**Band gaps for a set of crystals of space group P-4m2 that contain arsenic**

With PW91 in FLEUR, the band gaps were calculated for 6 crystals of space group P-4m2 that contain arsenic. The table collects the results. Before these calculations, the crystal structures had been relaxed with LDA. The column for mean atomic mass comes straight from the formula of each crystal, not from the calculations.

| crystal | mean atomic mass (u) | band gap (eV) |
|---|---|---|
| GaInAs2 | 83.60 | 0.00 |
| RbGaCuAs2 | 73.72 | 0.00 |
| In2AsP | 83.88 | 0.26 |
| GaAlAs2 | 61.64 | 1.14 |
| Ga2AsP | 61.34 | 1.20 |
| Al2AsP | 39.96 | 1.22 |

A single element is replaced by the next heavier one from the same group in this series, and the band gap drops each time: Al2AsP 1.22 eV, Ga2AsP 1.20 eV, In2AsP 0.26 eV. On the whole, mean atomic mass and band gap move in opposite directions: where the mean atomic mass is higher, the band gap tends to be smaller.

Against this tendency, In2AsP has a higher mean atomic mass than RbGaCuAs2 (83.88 u against 73.72 u) but a larger band gap (0.26 eV against 0.00 eV). For the crystals that contain phosphorus, 3 in number, the mean band gap is 0.89 eV. The rest come to 0.38 eV.